Using VASP 6.6.1 with B3LYP, we obtained the band gaps of 10 crystals that contain titanium, listed in the table below. Structures used here come from earlier relaxations with PBE. The mean atomic mass column is computed from the chemical formula alone.

```
crystal             mean atomic mass (u)  band gap (eV)
Ba2ZrTiO6 (P4mm)                    51.0          4.167
BaSrTi2O6 (P4/mmm)                  41.7          3.502
ZrHf2TiO8 (P-42m)                   52.0          5.282
Hf3TiO8 (I-42m)                     59.3          5.212
ZrTi3O8 (Cmmm)                      30.2          3.633
Ti2N2O (Cmc2_1)                     27.9          3.466
ZrTiSn2O6 (P4mm)                    47.3          3.204
BaTiO3 (P4mm)                       46.6          3.524
BaSrHfTiO6 (Pmmm)                   54.7          4.094
ZrTiS4 (P4/nbm)                     44.6          1.575
```

Of all entries, ZrHf2TiO8 has the largest band gap, 5.282 eV, and ZrTiS4 the smallest, 1.575 eV. In most pairs of crystals, the one with the larger band gap also has the higher mean atomic mass. Compare ZrTi3O8 and ZrTiSn2O6: the band gap is 3.633 eV for ZrTi3O8 and 3.204 eV for ZrTiSn2O6, while the mean atomic mass is 30.2 u and 47.3 u. Against the tendency, the mean atomic mass of ZrTi3O8 is lower. The band gap barely separates Ti2N2O (3.466 eV) from BaTiO3 (3.524 eV), while the mean atomic mass does: 27.9 u against 46.6 u. Averaged over the 3 crystals that contain hafnium, the band gap is 4.863 eV. The remaining crystals average 3.296 eV.